## Calculated ionisation energy and electron affinity of films that contain cadmium

The following ionisation energy and electron affinity of 9 films that contain cadmium come from calculations I ran in GPAW with HSE06@PBE. I took the structures from an earlier relaxation at the r2SCAN level.

```
crystal,crystal structure,film,ionisation energy (eV),electron affinity (eV)
BaCdSbF(100),P4/nmm,9.1 Å,3.41,2.12
Na4ZnCdS4(001),I222,21.8 Å,5.55,2.45
CdBiS2Br(100),C2/m,19.9 Å,5.63,3.94
MgCd2Te2Se(010),Cm,9.0 Å,6.12,3.60
Cd4TeSeS2(010),Cm,8.6 Å,6.22,3.94
Cd2HgSeS2(010),Cm,6.2 Å,6.28,4.08
CdHgS2(11-20),R3m,8.3 Å,6.41,4.43
Cd3SeS2(100),Imm2,8.4 Å,6.51,4.09
CdF2(111),fluorite,12.5 Å,9.90,4.69
```

As a rule, a larger electron affinity goes with a higher ionisation energy in this table, with some exceptions. The tendency does not hold for CdBiS2Br(100) and MgCd2Te2Se(010). Although CdBiS2Br(100) has the larger electron affinity, 3.94 eV compared with 3.60 eV, its ionisation energy of 5.63 eV is lower than the 6.12 eV of MgCd2Te2Se(010). I find the largest value of electron affinity for CdF2(111), 4.69 eV, and the smallest for BaCdSbF(100), 2.12 eV.